Volume per atom and density of states near the Fermi level of crystals that contain bismuth

Listed here are 8 crystals that contain bismuth together with their volume per atom and density of states near the Fermi level. The values were computed with r2SCAN+rVV10 in the unnamed code. The mean atomic mass requires no calculation of the kind described here. It is fixed by the formula.

```
crystal         structure  volume per atom (Å³)  mean atomic mass (u)  DOS within 0.2 eV of the Fermi level (states/eV per atom)
Sr2Ti2Bi2OF2       I4/mmm                  20.0                 82.55                                                      0.393
Cd4Bi2O            I4/mmm                  23.3                126.23                                                      0.257
PdBi2              I4/mmm                  24.6                174.79                                                      0.396
Bi3Se4               R-3m                  29.1                134.69                                                      0.375
LaInBi             I4_1md                  32.3                154.24                                                      0.441
Sr2Bi2Te5           P-3m1                  36.9                136.80                                                      0.958
BiI              P6_3/mmc                  46.2                167.94                                                      1.067
BiI           zinc blende                  51.5                167.94                                                      1.221
```

A higher density of states near the Fermi level mostly goes together with a larger volume per atom in this table. Sr2Ti2Bi2OF2 and Cd4Bi2O do not follow the tendency. The density of states near the Fermi level is 0.393 states/eV per atom for Sr2Ti2Bi2OF2 and 0.257 states/eV per atom for Cd4Bi2O, so higher for Sr2Ti2Bi2OF2, while the volume per atom of Sr2Ti2Bi2OF2 (20.0 Å³) is smaller than that of Cd4Bi2O (23.3 Å³). Of all entries, BiI (zinc blende) has the highest density of states near the Fermi level (1.221 states/eV per atom) and Cd4Bi2O the lowest (0.257 states/eV per atom).